## Calculated values of band gap and formation energy, crystals of space group Cmmm that contain nitrogen

Values of band gap and formation energy were calculated for 7 crystals of space group Cmmm that contain nitrogen using LDA in Quantum ESPRESSO and are tabulated here. Unlike the other columns, the mean atomic mass follows from the formula alone.

```
crystal    mean atomic mass (u)  band gap (eV)  formation energy (eV/atom)
YSc4InN6                   39.0            0.2                      -1.842
Y2ScAlN4                   38.2            0.2                      -1.754
Sc3InN4                    38.2            0.6                      -1.741
Y3InN4                     54.7            0.7                      -1.579
ScAlGa2N4                  33.4            0.4                      -1.117
Al3InN4                    31.5            3.2                      -1.104
ScAlIn2N4                  44.7            1.2                      -0.853
```

Crystals with a higher formation energy tend to have a larger band gap as well, though not without exception. One exception is ScAlGa2N4 compared with Sc3InN4. Its formation energy of -1.117 eV/atom exceeds the -1.741 eV/atom of Sc3InN4, while its band gap of 0.4 eV is smaller than the 0.6 eV of Sc3InN4. Splitting the table, the 3 crystals that contain yttrium give a mean band gap of 0.4 eV and the others a mean of 1.4 eV. Compared with measurement, band gaps from LDA are usually too small. Not every crystal here is known to be makeable. Some exist only on paper, and calculations of this kind do not settle the question.